Calculated formation energy and lattice parameter a of crystals of space group Pmn2_1 that contain tin

Using PBEsol as implemented in SIESTA, the formation energy and lattice parameter a of 8 crystals of space group Pmn2_1 that contain tin were calculated. The results are shown below.

```
crystal  formation energy (eV/atom)  a (Å)
Si3Sn                         0.101  4.026
Ge3Sn                         0.043  4.184
NiPdSn2                      -0.313  3.888
PdPtSn2                      -0.499  3.969
MoSnO4                       -1.755  3.220
TiSnO4                       -2.410  3.104
ZrSnO4                       -2.592  3.253
HfSnO4                       -2.651  3.230
```

In general, the formation energy tends to be higher where the lattice parameter a is larger, though not in every case. ZrSnO4 goes against this trend. Its lattice parameter a is larger than that of MoSnO4, 3.253 Å against 3.220 Å. Yet its formation energy is lower, -2.592 eV/atom against -1.755 eV/atom. HfSnO4 and TiSnO4 form a further exception. The lattice parameter a of HfSnO4 is larger (3.230 Å versus 3.104 Å), while its formation energy (-2.651 eV/atom) is lower than that of TiSnO4 (-2.410 eV/atom). At 4.184 Å, the lattice parameter a of Ge3Sn is the largest listed here. The smallest value, 3.104 Å, is that of TiSnO4. The 4 crystals that contain oxygen have a mean lattice parameter a of 3.202 Å, and the others one of 4.017 Å.